Calculated values of the net spin moments per atom are given below for 17 crystals that contain barium. They were obtained with PBEsol, using SIESTA. Relaxation of the crystal structures had been carried out with r2SCAN before the present calculations were made. It should be borne in mind that the mean atomic mass is determined by the chemical formula alone and was not calculated.

\begin{tabular}{lrrr}
\hline
crystal & structure & mean atomic mass (u) & net moment per atom (μB) \\
\hline
Ba2Fe2Se2Cl2O & I4/mmm & 70 & 0.89 \\
Ba2InOsO6 & Fm-3m & 68 & 0.30 \\
Ba2TaRuO6 & Fm-3m & 65 & 0.10 \\
Ba2TaRuO6 & P4/mmm & 65 & 0.09 \\
Ba2WMoO6 & Fm-3m & 65 & 0.11 \\
Ba2FeBiO6 & Fm-3m & 64 & 0.30 \\
Ba2GaOsO6 & Fm-3m & 63 & 0.29 \\
Ba2TaFeO6 & Fm-3m & 61 & 0.50 \\
BaLa2FeO6 & R-3 & 57 & 0.20 \\
BaHfFe2O6 & P4/mmm & 52 & 0.54 \\
Ba2FeMoO6 & Fm-3m & 52 & 0.40 \\
Ba2NbFeO6 & Fm-3m & 52 & 0.49 \\
Ba2NbFeO6 & P4/mmm & 52 & 0.44 \\
BaSrCu6O8 & Immm & 46 & 0.01 \\
BaNiF4 & Cmc2\_1 & 45 & 0.33 \\
Ba2SrFe3O9 & P-3m1 & 45 & 0.72 \\
BaSc2FeO6 & R-3 & 38 & 0.20 \\
\hline
\end{tabular}

Within this set of crystals, the net spin moment per atom shows no evident dependence on the mean atomic mass.